## Calculated lattice parameter b, maximum zone-centre phonon frequency without LO shift and lattice parameter a for crystals of space group Pmm2 that contain bromine

Below are lattice parameter b, maximum zone-centre phonon frequency without LO shift and lattice parameter a of 9 crystals of space group Pmm2 that contain bromine. All values were calculated with PBE+D3(BJ) in VASP 6.6.1.

```
crystal     b (Å)  max. phonon at Γ, no LO shift (cm⁻¹)  a (Å)
Ti2BrN2F   3.9388                                639.48   3.19
ScNbBr2N2  4.0076                                646.05   3.50
ZrTiBr2N2  4.0142                                674.77   3.48
In2BrClO2  4.1108                                604.26   3.61
ZnCdI2Br2  4.1466                                210.76   4.11
MgCdI2Br2  4.2317                                312.27   4.22
CdHgI2Br2  4.3107                                172.51   4.30
SrPbAsBr   5.1237                                179.96   4.29
SrHgPBr    5.9190                                328.01   4.54
```

Maximum zone-centre phonon frequency without LO shift is highest for ZrTiBr2N2 (674.77 cm⁻¹) and lowest for CdHgI2Br2 (172.51 cm⁻¹). A larger lattice parameter a generally goes with a lower maximum zone-centre phonon frequency without LO shift here, though not in every case. One exception: the lattice parameter a of SrHgPBr is larger than that of ZnCdI2Br2, 4.54 Å against 4.11 Å, yet its maximum zone-centre phonon frequency without LO shift, 328.01 cm⁻¹, is higher than 210.76 cm⁻¹.